This table gives the electron affinity and minimum direct gap of 8 films with (10-10) faces. The figures were calculated, using PBE within ABINIT 10.8.3.

```
crystal         crystal structure              film  electron affinity (eV)  minimum direct gap (eV)
Hg2SeS(10-10)              P6_3mc            11.3 Å                    5.17                    0.254
Sc2InN3(10-10)              P-3m1            11.3 Å                    3.42                    0.423
ZrSiC2(10-10)              P6_3mc             5.9 Å                    3.63                    0.880
AlN(10-10)               wurtzite             8.1 Å                    3.11                    2.591
Al5GaN6(10-10)               P31m             9.4 Å                    3.08                    2.760
MgTe(10-10)              wurtzite             4.0 Å                    2.96                    2.854
SiC(10-10)               wurtzite  13.4 Å, H-capped                    2.29                    2.933
K3I2Br(10-10)               P-3m1            17.2 Å                    1.47                    3.172
```

As a general trend, a crystal with a larger minimum direct gap tends to have a smaller electron affinity. Compare ZrSiC2(10-10) with Sc2InN3(10-10). The minimum direct gap is 0.880 eV for ZrSiC2(10-10) and 0.423 eV for Sc2InN3(10-10), so ZrSiC2(10-10) has the larger minimum direct gap, but its electron affinity is larger: 3.63 eV against 3.42 eV. For the minimum direct gap, the extremes are K3I2Br(10-10) (3.172 eV) and Hg2SeS(10-10) (0.254 eV), the former being the largest and the latter the smallest.